Transverse speed of sound, Poisson's ratio and volume per atom of crystals of space group R-3 that contain carbon

Here we have calculated the transverse speed of sound, Poisson's ratio and volume per atom for 6 crystals of space group R-3 that contain carbon, using MACE-MPA-0 as the method and MACE 0.3.16 as the program, and collected the results in a table.

```
crystal	transverse speed of sound (km/s)	Poisson's ratio	volume per atom (Å³)
C	11.2	0.1033	5.507
MgHgC2O6	2.3	0.3734	11.046
ZnHgC2O6	2.0	0.3900	11.242
CdHgC2O6	1.8	0.3924	12.458
SrCaC2O6	3.0	0.3254	13.651
CaPbC2O6	2.3	0.3383	13.969
```

Of all the crystals listed, CdHgC2O6 has the highest Poisson's ratio (0.3924) and C the lowest (0.1033). The Poisson's ratio and the transverse speed of sound generally move in opposite directions here: where the Poisson's ratio is higher, the transverse speed of sound is usually lower. Among the crystals listed, 3 contain mercury. Their Poisson's ratio averages 0.3853, compared with 0.2557 for the others.